# Minimum direct gap and effective electron mass across a set of crystals of three elements

Using r2SCAN in GPAW 26.7.0, minimum direct gap and effective electron mass were calculated for 9 crystals of three elements, and the table gives the results. Only the formula is needed for the mean atomic mass, so this column is not a calculated result.

```
crystal,minimum direct gap (eV),electron mass (mₑ),mean atomic mass (u)
In4BP5 (Cm),0.84,0.3,62.50
GaInS3 (C2/m),1.34,0.2,56.14
NaAgSe (P4/nmm),0.73,0.1,69.94
ZrSO (half-Heusler),1.94,0.5,46.43
Na3AlP2 (Ibam),2.20,0.5,26.32
Ti3Si5C8 (P-4),1.32,0.7,23.76
HfGeO4 (I4_1/a),5.01,0.8,52.52
SrBiO3 (P2_1/c),1.42,0.4,68.92
Na3SiH7 (P4/mbm),2.94,0.5,9.46
```

A tendency is clear: where the mean atomic mass is higher, the effective electron mass is mostly smaller. Against the trend, the effective electron mass of HfGeO4 (0.8 mₑ) is larger than that of Na3SiH7 (0.5 mₑ), even though the mean atomic mass of HfGeO4 is higher, 52.52 u against 9.46 u. HfGeO4 shows the largest effective electron mass here (0.8 mₑ), NaAgSe the smallest (0.1 mₑ). With a mean atomic mass of 69.94 u and 68.92 u, NaAgSe and SrBiO3 are close, but their effective electron mass differs clearly, 0.1 mₑ against 0.4 mₑ.